# Calculated transverse speed of sound, elastic constant C44 and mean nearest-neighbour distance for crystals of three elements

For 9 crystals of three elements, transverse speed of sound, elastic constant C44 and mean nearest-neighbour distance were calculated with PBEsol, using CP2K 2026.2. The table gives the results.

```
crystal	structure	transverse speed of sound (km/s)	C44 (GPa)	mean nearest-neighbour distance (Å)
Li3Cl2F	I4/mmm	3.31	25.30	2.124
Al2AsP	R3m	3.74	37.16	2.408
LiCo2Sn	Heusler	2.85	89.42	2.563
BaMoO3	cubic perovskite	3.72	92.56	2.190
K5Sr2Bi3	I4/mmm	1.57	10.10	3.599
ScNiSb	half-Heusler	3.26	68.46	2.628
HgCdTe2	R3m	1.41	11.55	2.838
VNiSb	half-Heusler	2.56	47.43	2.541
AlIn2Sb3	P-3m1	1.39	31.82	2.956
```

Crystals with a higher transverse speed of sound mostly have a smaller mean nearest-neighbour distance. The tendency does not always hold. For Al2AsP, the transverse speed of sound is higher than for Li3Cl2F (3.74 km/s against 3.31 km/s), and still its mean nearest-neighbour distance is larger (2.408 Å against 2.124 Å). The mean nearest-neighbour distance ranges from 2.124 Å for Li3Cl2F to 3.599 Å for K5Sr2Bi3.